Take 12 crystals of space group Pm. Their density, formation energy and mean nearest-neighbour distance were worked out with LDA in SIESTA 5.4.2, and that is what the table shows. The mean atomic mass column is different from the others, since it comes straight from the formula rather than from any calculation.

| crystal | mean atomic mass (u) | density (g/cm³) | formation energy (eV/atom) | mean nearest-neighbour distance (Å) |
|---|---|---|---|---|
| TaVS5 | 56.0 | 4.8 | -0.83 | 2.274 |
| CoIr3Si4 | 93.5 | 11.8 | -0.70 | 2.343 |
| Co2PdPtSi4 | 66.5 | 8.6 | -0.68 | 2.280 |
| TiNi2PdSi4 | 48.0 | 6.2 | -0.52 | 2.358 |
| TaPtAs2Br2 | 114.3 | 8.8 | -0.46 | 2.565 |
| In8Te3Se3S2 | 100.1 | 5.7 | -0.45 | 2.637 |
| Ni4SiGe3 | 60.1 | 8.0 | -0.39 | 2.299 |
| W2Sn2Se7S | 99.2 | 6.8 | -0.36 | 2.546 |
| Ag3Pd3Sn2 | 110.0 | 11.2 | -0.29 | 2.751 |
| LiInBi7SbTe14 | 145.5 | 7.7 | -0.27 | 3.018 |
| SiGe5P8 | 45.6 | 3.4 | 0.25 | 2.317 |
| Si7Ge3PbC5 | 42.6 | 5.0 | 0.26 | 2.036 |

Looking across the table, a higher mean atomic mass tends to come with a larger mean nearest-neighbour distance. The tendency does not hold for every pair. Co2PdPtSi4 has the higher mean atomic mass (66.5 u against 48.0 u for TiNi2PdSi4), yet its mean nearest-neighbour distance of 2.280 Å is smaller than that of TiNi2PdSi4, at 2.358 Å. Likewise, if you compare TaVS5 with SiGe5P8, you find that the mean atomic mass of TaVS5 is higher, at 56.0 u versus 45.6 u, but the mean nearest-neighbour distance of TaVS5 (2.274 Å) is smaller than that of SiGe5P8 (2.317 Å). If you run down the column, LiInBi7SbTe14 has the largest mean nearest-neighbour distance at 3.018 Å, and Si7Ge3PbC5 has the smallest at 2.036 Å.